# Point defects in crystals that contain silicon: change in volume per atom and distance to the site's neighbours

Below are change in volume per atom and distance to the site's neighbours of 10 point defects in crystals that contain silicon. All values come from MACE-MPA-0 calculations in MACE 0.3.16.

```
crystal   crystal structure                      defect  change in volume (%)  mean distance to neighbours (Å)
ZrCuSi2              P4/nmm                      25% Ta                  -2.7                             2.83
SiGe            zinc blende   B-doped, cell of 32 atoms                  -2.6                             2.13
WSi2                 I4/mmm                      25% Cr                  -1.9                             2.60
CaAl2Si2              P-3m1  Fe-doped, cell of 30 atoms                  -1.0                             2.39
SiGeO4                 Pmmm   B-doped, cell of 36 atoms                  -0.5                             1.98
Hf3Si3N8                 R3   O-doped, cell of 28 atoms                   1.3                             1.90
TaSiC2                 P3m1   P-doped, cell of 36 atoms                   1.6                             2.35
ZnSiN2                I-42d  In-doped, cell of 32 atoms                   1.9                             2.16
SiGe2Sn                  Pm                    8.33% Sb                   2.0                             2.77
Si4Ge3C                Amm2  Sb-doped, cell of 32 atoms                   2.7                             2.55
```

Across these crystals, the change in volume per atom gives no clear indication of the distance to the site's neighbours.